Crystals of four elements: formation energy, band gap, mean nearest-neighbour distance and effective hole mass

For 10 crystals of four elements, the formation energy, band gap, mean nearest-neighbour distance and effective hole mass were calculated with SCAN+rVV10, using VASP, and are given in the following table.

```json
[
  {"crystal": "Ag4WMoO8", "structure": "F-43m", "formation energy (eV/atom)": -1.37, "band gap (eV)": 2.062, "mean nearest-neighbour distance (Å)": 1.9734, "hole mass (mₑ)": 2.341},
  {"crystal": "LaYGa2O6", "structure": "R32", "formation energy (eV/atom)": -3.06, "band gap (eV)": 4.549, "mean nearest-neighbour distance (Å)": 2.0350, "hole mass (mₑ)": 1.632},
  {"crystal": "Mg2TiGeO6", "structure": "C2/m", "formation energy (eV/atom)": -2.80, "band gap (eV)": 2.666, "mean nearest-neighbour distance (Å)": 1.9404, "hole mass (mₑ)": 1.007},
  {"crystal": "InAg2BSe4", "structure": "I-4", "formation energy (eV/atom)": -0.27, "band gap (eV)": 0.879, "mean nearest-neighbour distance (Å)": 2.2789, "hole mass (mₑ)": 0.654},
  {"crystal": "Mg2GeSnP4", "structure": "I-4", "formation energy (eV/atom)": -0.37, "band gap (eV)": 1.832, "mean nearest-neighbour distance (Å)": 2.4023, "hole mass (mₑ)": 0.327},
  {"crystal": "AlGaBP3", "structure": "P3m1", "formation energy (eV/atom)": -0.32, "band gap (eV)": 1.264, "mean nearest-neighbour distance (Å)": 2.1594, "hole mass (mₑ)": 0.297},
  {"crystal": "InB4Sb4P", "structure": "I-4", "formation energy (eV/atom)": 0.32, "band gap (eV)": 0.864, "mean nearest-neighbour distance (Å)": 2.1919, "hole mass (mₑ)": 0.229},
  {"crystal": "AlGaIn4N6", "structure": "P3m1", "formation energy (eV/atom)": -0.40, "band gap (eV)": 0.542, "mean nearest-neighbour distance (Å)": 2.0265, "hole mass (mₑ)": 0.218},
  {"crystal": "Mg2GeSnAs4", "structure": "I-4", "formation energy (eV/atom)": -0.33, "band gap (eV)": 0.969, "mean nearest-neighbour distance (Å)": 2.5011, "hole mass (mₑ)": 0.187},
  {"crystal": "AlGaTlP3", "structure": "P3m1", "formation energy (eV/atom)": -0.29, "band gap (eV)": 0.837, "mean nearest-neighbour distance (Å)": 2.3899, "hole mass (mₑ)": 0.186}
]
```

The band gap and the effective hole mass tend to rise together across the table. The tendency does not hold for AlGaBP3 and InAg2BSe4. With a band gap of 1.264 eV, AlGaBP3 exceeds InAg2BSe4 (0.879 eV), but the effective hole mass of AlGaBP3, 0.297 mₑ, is smaller than that of InAg2BSe4, 0.654 mₑ.